**Band gaps of crystals that contain magnesium, calculated values**

The following table reports calculated band gaps for 7 crystals that contain magnesium. The calculations were made with r2SCAN0, and VASP was used throughout. These calculations start from structures that had been relaxed with HSE06. Unlike the other columns, the mean atomic mass requires no calculation, being fixed by the formula.

```
crystal       structure  band gap (eV)  mean atomic mass (u)
MgC2           P4_2/mnm           4.73                  16.1
Ca3Mg5C16          Fmmm           4.21                  18.1
Ca5Mg3C16          Fmmm           4.21                  19.4
Ca7MgC16           Fmmm           4.17                  20.7
Mg2Si      antifluorite           1.35                  25.6
Mg5CdS6            C2/m           4.17                  35.5
MgSiAs2           I-42d           2.66                  50.6
```

The values of band gap lie between 1.35 eV, found for Mg2Si, and 4.73 eV, found for MgC2. In general, a larger band gap is accompanied by a lower mean atomic mass, though the relation is not strict. The tendency does not hold for Mg5CdS6 and Mg2Si. With a band gap of 4.17 eV, Mg5CdS6 lies above Mg2Si at 1.35 eV, yet the mean atomic mass of Mg5CdS6 is higher, with 35.5 u against 25.6 u. Averaged over the 4 crystals that contain carbon, the band gap amounts to 4.33 eV. For the others, the average is 2.73 eV.